In this exercise we look at 8 crystals of space group P4mm. Their density, volume per atom and minimum direct gap were calculated with revTPSS, using VASP, and are listed in the table.

```
crystal    density (g/cm³)  volume per atom (Å³)  minimum direct gap (eV)
PbZrO3                 7.9                 14.65                     2.62
WMoO6                  5.4                 14.35                     0.18
HfPbO3                10.2                 14.13                     2.63
WTeO6                  6.1                 13.89                     1.41
ZrTiPb2O6              7.9                 13.60                     2.04
ZrTiSn2O6              5.8                 13.45                     1.71
K2TaNbO6               5.7                 13.02                     2.46
WSO6                   5.2                 12.39                     1.43
```

HfPbO3 has the highest density in the table, 10.2 g/cm³, and WSO6 the lowest, 5.2 g/cm³. In most cases, a crystal with a higher density also has a larger minimum direct gap. Against this tendency, WTeO6 has a higher density than K2TaNbO6 (6.1 g/cm³ against 5.7 g/cm³) and still a smaller minimum direct gap (1.41 eV against 2.46 eV). The 3 crystals that contain lead have a mean density of 8.7 g/cm³. For the others, the mean is 5.6 g/cm³.